Using PBE+D3(BJ) in VASP, we computed the electron affinity, ionisation energy and energy above the bulk of 12 sheets that contain tin. The table summarizes these results.

| crystal | form | electron affinity (eV) | ionisation energy (eV) | energy above the bulk (J/m²) |
|---|---|---|---|---|
| Hf2SnSe3S3 | single layer | 5.45 | 5.87 | 0.369 |
| Zr2TiSnN4Cl4 | single layer | 5.21 | 6.59 | 0.240 |
| TiSn2S6 | 2 layers | 5.85 | 6.39 | 0.366 |
| ZrTi2SnS8 | 2 layers | 5.92 | 6.18 | 0.431 |
| ZrSnSe3S | single layer | 5.19 | 5.97 | 0.366 |
| ZrSnS4 | 4 layers | 6.39 | 6.46 | 0.378 |
| ZrSn3Se8 | single layer | 5.70 | 5.94 | 0.382 |
| Zr2HfSnSe8 | single layer | 5.53 | 5.64 | 0.397 |
| SnPbI4 | 3 layers | 3.83 | 5.86 | 0.204 |
| BaSnF4 | single layer | 1.40 | 5.56 | 0.271 |
| HfSn3Se8 | 3 layers | 5.67 | 5.95 | 0.383 |
| TiSnF8 | single layer | 6.81 | 10.71 | 0.275 |

In most cases, the crystals with a higher ionisation energy also have a larger electron affinity. An exception appears for Zr2TiSnN4Cl4 and ZrSn3Se8. Their ionisation energies are 6.59 eV and 5.94 eV, so the ionisation energy of Zr2TiSnN4Cl4 is higher. Their electron affinities are 5.21 eV and 5.70 eV, so the electron affinity of Zr2TiSnN4Cl4 is smaller. Averaged over the 4 crystals that contain titanium, the ionisation energy is 7.47 eV. The other crystals give a mean of 5.91 eV.